Below are 7 point defects in crystals that contain tellurium. For each, the maximum shift of a host atom and outward shift of the neighbours were calculated. The calculations used LDA in GPAW 26.7.0.

| crystal | crystal structure | defect | max. shift of a host atom (Å) | mean outward shift of neighbours (Å) |
|---|---|---|---|---|
| BaTe | rock salt | Ba vacancy, cell of 31 atoms | 0.1 | 0.08 |
| Na2Zn3Te4 | P-43m | Na vacancy (site 1 of 2), cell of 35 atoms | 0.3 | −0.26 |
| ScSnSbTe4 | – | Te vacancy (next to 3 Sb), sheet, cell of 27 atoms | 0.2 | −0.16 |
| BiSb3Te6 | – | Sb vacancy (site 2 of 3), sheet, cell of 19 atoms | 0.4 | −0.18 |
| Ge2TeS | Cm | S vacancy, cell of 35 atoms | 0.3 | −0.09 |
| InCuTe2 | I-42d | Cu vacancy, cell of 31 atoms | 0.1 | −0.14 |
| Cd6Te2SeS3 | P3m1 | S vacancy (site 3 of 3), cell of 35 atoms | 0.9 | −0.36 |

In most pairs of crystals, the one with the larger outward shift of the neighbours has the smaller maximum shift of a host atom. The S vacancy in Ge2TeS is an exception. Its outward shift of the neighbours is larger than that of the Te vacancy in ScSnSbTe4, −0.09 Å against −0.16 Å. Yet its maximum shift of a host atom is larger, 0.3 Å against 0.2 Å. The Ba vacancy in BaTe has the largest outward shift of the neighbours in the table, at 0.08 Å. The S vacancy in Cd6Te2SeS3 has the smallest, at −0.36 Å.